Ionisation energy, mean nearest-neighbour distance and minimum direct gap calculated for films with (11-20) faces

We consider 13 films with (11-20) faces. Their ionisation energy, mean nearest-neighbour distance and minimum direct gap were calculated at the r2SCAN level with VASP 6.6.1 and are listed in the table.

```
crystal            crystal structure   film  ionisation energy (eV)  mean nearest-neighbour distance (Å)  minimum direct gap (eV)
Al2GaN3(11-20)                 P-3m1  5.8 Å                   4.814                               1.9077                    0.564
Ge3Sn2C(11-20)                  P3m1  3.9 Å                   4.717                               2.2265                    0.718
Cs2O(11-20)                     R-3m  8.2 Å                   1.999                               2.6714                    1.108
Al2PN(11-20)                     R3m  5.2 Å                   5.389                               1.9610                    1.226
HfSiC2(11-20)                   P3m1  6.7 Å                   3.829                               1.9003                    1.423
AlGa2Sb3(11-20)                 P3m1  4.4 Å                   5.138                               2.6101                    1.579
SnPb4TeS4(11-20)                 R3m  4.2 Å                   4.689                               2.7243                    1.621
Al2InAs3(11-20)                 P3m1  8.2 Å                   5.495                               2.4636                    1.771
NaS(11-20)                  P6_3/mmc  8.9 Å                   4.191                               2.4491                    1.799
AlGa2In2P5(11-20)                R3m  7.9 Å                   5.620                               2.3878                    1.913
ScGaN2(11-20)                   P3m1  5.0 Å                   4.546                               1.9348                    1.930
ZnIn4P4S(11-20)                  R3m  4.1 Å                   5.628                               2.4136                    2.144
MgCdS2(11-20)                    R3m  4.1 Å                   6.658                               2.3888                    3.274
```

Among these crystals, SnPb4TeS4(11-20) has the largest mean nearest-neighbour distance, 2.7243 Å, and HfSiC2(11-20) the smallest, 1.9003 Å. Sorting the crystals by minimum direct gap does not bring any clear order into their mean nearest-neighbour distances.